Calculations with PBE in the unnamed plane-wave code gave formation energy, elastic constant C33 and shear modulus for 8 crystals of space group P4/mmm that contain nitrogen, as tabulated below. The mean atomic mass column is derived from the formula and was not calculated.

```
crystal,formation energy (eV/atom),mean atomic mass (u),C33 (GPa),shear modulus (GPa)
Zr2CN,-1.378,52,505.89,173.9
Ti2CN,-1.342,30,543.90,199.6
TaNbN2,-0.903,75,663.21,121.4
ScInN2,-0.709,47,273.99,111.3
K2CaIN,-0.538,52,87.88,14.0
CaAg2IN,-0.214,79,86.81,22.4
Mg6Zn2PN,-0.099,32,109.21,26.9
Mg6Zn2BN,-0.017,30,116.74,30.9
```

The table shows a tendency for shear modulus to be higher where elastic constant C33 is higher. The tendency does not hold for TaNbN2 and Zr2CN. With elastic constant C33 values of 663.21 GPa and 505.89 GPa, the shear modulus of TaNbN2 is lower: 121.4 GPa against 173.9 GPa.